**Calculated lattice parameter a and longitudinal speed of sound of crystals of space group Pa-3**

Below we give the lattice parameter a and longitudinal speed of sound for 9 crystals of space group Pa-3, as calculated with r2SCAN in the unnamed code.

| crystal | a (Å) | longitudinal speed of sound (km/s) |
|---|---|---|
| AlAs | 6.97 | 5.920 |
| RuTe2 | 6.44 | 5.137 |
| PdSe2 | 6.24 | 3.933 |
| PtSe2 | 6.19 | 4.217 |
| PtAs2 | 6.01 | 5.193 |
| OsS2 | 5.64 | 6.610 |
| HfO2 | 5.16 | 6.317 |
| IrO2 | 4.88 | 6.468 |
| RuO2 | 4.84 | 8.259 |

- The lattice parameter a and the longitudinal speed of sound run in opposite directions: where the lattice parameter a is larger, the longitudinal speed of sound is usually lower.
- AlAs and PtSe2 illustrate a departure: the lattice parameter a is 6.97 Å for AlAs and 6.19 Å for PtSe2, but the longitudinal speed of sound of AlAs (5.920 km/s) is higher than that of PtSe2 (4.217 km/s).
- The table spans longitudinal speed of sound values between 3.933 km/s, for PdSe2, and 8.259 km/s, for RuO2.
- IrO2 and RuO2 have nearly the same lattice parameter a (4.88 Å and 4.84 Å) but clearly different longitudinal speed of sound (6.468 km/s and 8.259 km/s).
- Averaged over the 3 crystals that contain oxygen, the longitudinal speed of sound is 7.015 km/s. The other crystals give a mean of 5.168 km/s.